**Band gaps for crystals of space group Cc that contain oxygen**

For 6 crystals of space group Cc that contain oxygen we ran PBE calculations in Quantum ESPRESSO 7.5. The table shows the resulting band gaps. Structure relaxation was done beforehand, using PBEsol. We list the mean atomic mass for reference. It is obtained from the formula alone.

| crystal | mean atomic mass (u) | band gap (eV) |
|---|---|---|
| HfSiN2O | 50.12 | 3.83 |
| SiGeN2O | 28.95 | 3.91 |
| Mg2SiGeO6 | 24.53 | 3.69 |
| TiSiN2O | 23.99 | 2.57 |
| Si2CSO | 23.25 | 2.72 |
| SiCO4 | 17.35 | 6.85 |

The largest band gap in the table belongs to SiCO4 (6.85 eV). The smallest band gap belongs to TiSiN2O (2.57 eV). In this table there is no clear relation between mean atomic mass and band gap.